## Crystals of two elements: minimum direct gap and electronic permittivity

I calculated the minimum direct gap and electronic permittivity of 6 crystals of two elements with AM05, using VASP, and the values are collected in the table below. The crystal structures I started from were relaxed with r2SCAN. I added the mean atomic mass for comparison, but it comes straight from the formula rather than from the calculations.

```
crystal            minimum direct gap (eV)  mean atomic mass (u)  electronic relative permittivity
SrO2 (Cmcm)                           2.96                    40                             2.815
SeO2 (P2_12_12_1)                     3.44                    37                             3.980
GeN2 (Pa-3)                           3.02                    34                             7.179
ZrO2 (P4_2/nmc)                       4.10                    41                             5.538
GaS (Pnnm)                            2.06                    51                             6.939
TeO2 (P2_12_12_1)                     3.22                    53                             4.894
```

I can't find any clear relation between minimum direct gap and electronic permittivity in this table. The electronic permittivity ranges from 2.815 for SrO2 up to 7.179 for GeN2.